The table below lists the volume per atom, density and formation energy of 15 crystals of space group I4/mcm, as calculated with LDA in CP2K. It should be kept in mind that the mean atomic mass depends only on the formula and is not a computed result.

| crystal | mean atomic mass (u) | volume per atom (Å³) | density (g/cm³) | formation energy (eV/atom) |
|---|---|---|---|---|
| TlSe | 141.68 | 26.67 | 8.8 | -0.2396 |
| CdGeTe2 | 110.06 | 26.58 | 6.9 | 0.0498 |
| La5Si3 | 97.35 | 26.54 | 6.1 | -0.6019 |
| InSe | 96.90 | 25.67 | 6.3 | -0.4130 |
| SnSe2 | 92.22 | 24.40 | 6.3 | -0.1746 |
| KInSe2 | 77.97 | 26.38 | 4.9 | -0.9201 |
| AlInSe2 | 74.94 | 23.46 | 5.3 | -0.2064 |
| NaInSe2 | 73.94 | 23.82 | 5.2 | -0.7843 |
| LaAlO3 | 42.78 | 10.55 | 6.7 | -3.6609 |
| Al2Cu | 39.17 | 14.06 | 4.6 | -0.1879 |
| MnSi2 | 37.04 | 11.96 | 5.1 | -0.2724 |
| Mg2Ni | 35.77 | 16.30 | 3.6 | -0.0679 |
| Ca5Si3 | 35.58 | 25.54 | 2.3 | -0.5209 |
| YAlO3 | 32.78 | 9.66 | 5.6 | -3.6905 |
| Na3SeO4F | 25.66 | 12.14 | 3.5 | -1.7074 |

On the whole, a larger volume per atom is accompanied by a higher mean atomic mass, though some exceptions occur. If Ca5Si3 is compared with LaAlO3, the tendency is seen to be reversed. The volume per atom of Ca5Si3 (25.54 Å³) is larger than that of LaAlO3 (10.55 Å³), whereas its mean atomic mass (35.58 u) is lower than that of LaAlO3 (42.78 u).